Below you will find 8 crystals that contain bromine, together with their density, minimum direct gap and volume per atom. These numbers were calculated using SIESTA 5.4.2 and WC. Bear in mind that the mean atomic mass needs no calculation of this kind, since it comes straight from the formula.

```
crystal   structure  density (g/cm³)  minimum direct gap (eV)  volume per atom (Å³)  mean atomic mass (u)
K2HBrO       P2_1/m             2.59                      3.7                22.461                 35.02
CsBr      rock salt             3.82                      4.6                46.262                106.41
Cs2BrF      Heusler             4.80                      4.9                31.554                 91.18
Na3I2Br       P-3m1             3.60                      3.5                30.944                 67.11
Rb3SbBr6      Fm-3m             3.50                      2.8                40.709                 85.76
LiBr      rock salt             3.57                      4.9                20.191                 43.42
K2BrCl         R-3m             2.43                      4.7                33.099                 48.39
Sr2BrN         R-3m             4.68                      2.0                23.868                 67.29
```

The largest volume per atom in this table is that of CsBr, 46.262 Å³, while the smallest is that of LiBr, 20.191 Å³. The volume per atom and the mean atomic mass tend to rise together in this table, although not without exception. Compared with Sr2BrN, K2BrCl has the larger volume per atom (33.099 Å³ against 23.868 Å³), yet its mean atomic mass of 48.39 u is lower than the 67.29 u of Sr2BrN.